Below you will find 9 films that contain germanium. Their surface energy and mean nearest-neighbour distance were calculated with PET-MAD-S 1.6, and UPET 0.3.1 was the program used.

| crystal | crystal structure | film | surface energy (J/m²) | mean nearest-neighbour distance (Å) |
|---|---|---|---|---|
| Ge2BiSbTe5(010) | Cm | 9.1 Å | 0.2 | 2.8153 |
| Ge2SnTe2S(010) | Cm | 4.2 Å | 0.2 | 2.5885 |
| Sr2Ca2SiGe(100) | Pmn2_1 | 4.9 Å | 0.6 | 2.9493 |
| NaAlGe(100) | P4/nmm | 4.2 Å | 0.6 | 2.6428 |
| YPdGe(110) | half-Heusler | 9.1 Å | 1.2 | 2.6382 |
| CuIrGe2(010) | Pnnm | 6.6 Å | 1.3 | 2.4251 |
| MgGeO3(001) | C2/c | 10.2 Å | 1.3 | 1.7877 |
| ZrTiSiGe(010) | P2_1/m | 7.4 Å | 1.8 | 2.5526 |
| Ti2Pt2SiGe(11-20) | R3m | 4.2 Å | 2.0 | 2.4316 |

A quick scan shows that the mean nearest-neighbour distance ranges from 1.7877 Å for MgGeO3(001) up to 2.9493 Å for Sr2Ca2SiGe(100). Next, compare mean nearest-neighbour distance and surface energy. In this table, a larger mean nearest-neighbour distance usually goes along with a lower surface energy. Looking closely, Sr2Ca2SiGe(100) and Ge2SnTe2S(010) do not fit the pattern. The mean nearest-neighbour distance is 2.9493 Å for Sr2Ca2SiGe(100) and 2.5885 Å for Ge2SnTe2S(010), while the surface energy is 0.6 J/m² for Sr2Ca2SiGe(100) and 0.2 J/m² for Ge2SnTe2S(010), so the surface energy of Sr2Ca2SiGe(100) is higher. Likewise, comparing Ti2Pt2SiGe(11-20) and MgGeO3(001) shows that the tendency does not always hold. The mean nearest-neighbour distance is larger for Ti2Pt2SiGe(11-20) (2.4316 Å) than for MgGeO3(001) (1.7877 Å), but the surface energy is higher for Ti2Pt2SiGe(11-20) (2.0 J/m²) than for MgGeO3(001) (1.3 J/m²). Compare Ge2SnTe2S(010) and ZrTiSiGe(010): their mean nearest-neighbour distance is nearly the same (2.5885 Å and 2.5526 Å), but their surface energy differs clearly (0.2 J/m² and 1.8 J/m²).